# Computed lattice parameter c, formation energy, density and effective hole mass, crystals of space group P2_1/m that contain nitrogen

Given: the lattice parameter c, formation energy, density and effective hole mass of 8 crystals of space group P2_1/m that contain nitrogen, as calculated with PBEsol in VASP 6.6.1.

| crystal | c (Å) | formation energy (eV/atom) | density (g/cm³) | hole mass (mₑ) |
|---|---|---|---|---|
| Sc3GaN4 | 10.316 | -1.5808 | 5.02 | 0.52 |
| Sc3BN4 | 10.935 | -1.5158 | 3.73 | 0.76 |
| Sc3InN4 | 10.587 | -1.5055 | 5.50 | 0.55 |
| BaCSIN | 9.105 | -0.9439 | 4.09 | 0.93 |
| Si2GeN4 | 7.772 | -0.9040 | 3.96 | 1.12 |
| YInN2 | 7.519 | -0.8685 | 7.13 | 0.80 |
| Si2SnN4 | 8.106 | -0.7039 | 4.44 | 1.29 |
| Si2CN4 | 7.292 | -0.5762 | 3.27 | 1.02 |

Of these, Si2SnN4 has the largest effective hole mass (1.29 mₑ) and Sc3GaN4 the smallest effective hole mass (0.52 mₑ). Where the effective hole mass is larger, the formation energy tends to be higher as well. The tendency does not hold for Sc3BN4 against Sc3InN4. With an effective hole mass of 0.76 mₑ against 0.55 mₑ, Sc3BN4 still has a formation energy of -1.5158 eV/atom, which is lower than the -1.5055 eV/atom of Sc3InN4. Split the table: 3 crystals contain silicon, with a mean effective hole mass of 1.14 mₑ. The others average 0.71 mₑ.